**Computed degrees of spin polarisation near the Fermi level across crystals that contain nickel**

This brief covers 11 crystals that contain nickel. Their degrees of spin polarisation near the Fermi level were calculated with PBEsol, run in the unnamed code. Mean atomic masses are taken from the formulae, not from the calculations.

| crystal | mean atomic mass (u) | degree of spin polarisation (%) |
|---|---|---|
| NiCu (CsCl type) | 61.1 | 66.5 |
| Mg2MnNi4RhC2 (I4/mmm) | 46.5 | 8.9 |
| FeNi3B4 (Pm) | 34.4 | 8.5 |
| Fe3Co2Ni2 (Cm) | 57.5 | 66.0 |
| FeCo2Ni3 (C2/m) | 58.3 | 72.3 |
| Fe2CoNi (P4/mmm) | 57.3 | 41.9 |
| MnFeNi6 (P4/mmm) | 57.9 | 40.3 |
| Fe2Co3Ni3 (Pmmm) | 58.1 | 60.5 |
| Co2Ni3Cu (C2/m) | 59.6 | 61.8 |
| MnNi3 (Cu3Au type) | 57.8 | 7.1 |
| MnCo2Ni3 (C2/m) | 58.1 | 48.1 |

The degree of spin polarisation near the Fermi level of FeCo2Ni3 is the highest in the table, at 72.3 %, and that of MnNi3 the lowest, at 7.1 %. Where the degree of spin polarisation near the Fermi level is higher, the mean atomic mass is mostly higher too. For Fe3Co2Ni2 and MnCo2Ni3 the order is different: Fe3Co2Ni2 has the higher degree of spin polarisation near the Fermi level (66.0 % versus 48.1 %), while its mean atomic mass (57.5 u) is lower than that of MnCo2Ni3 (58.1 u). Of the entries, 6 contain cobalt. Their mean degree of spin polarisation near the Fermi level is 58.4 %, compared with 26.3 % for the others.